### Computed values for crystals that contain selenium: maximum atomic spin moments

The table summarizes LAK results from VASP 6.6.1 for the maximum atomic spin moments of 7 crystals that contain selenium. The geometries were taken from an earlier relaxation carried out with PBEsol. Only the mean atomic mass is not computed here. It is fixed by the formula of each crystal.

```
crystal   structure  max. spin moment of an atom (μB)  mean atomic mass (u)
TaVSe5       Pmc2_1                               1.5                    90
CrWSe6       P4/nmm                               2.4                    89
MnTeSe       P2_1/c                               3.9                    87
GaMo4Se8      F-43m                               0.3                    83
ZrVSe4           Pc                               1.6                    76
V2Se5          Cmmm                               1.3                    71
LiMnTeSe         Cm                               4.2                    67
```

The largest maximum atomic spin moment in the table belongs to LiMnTeSe (4.2 μB), and the smallest to GaMo4Se8 (0.3 μB). We find no consistent pattern linking the maximum atomic spin moment to the mean atomic mass in this table.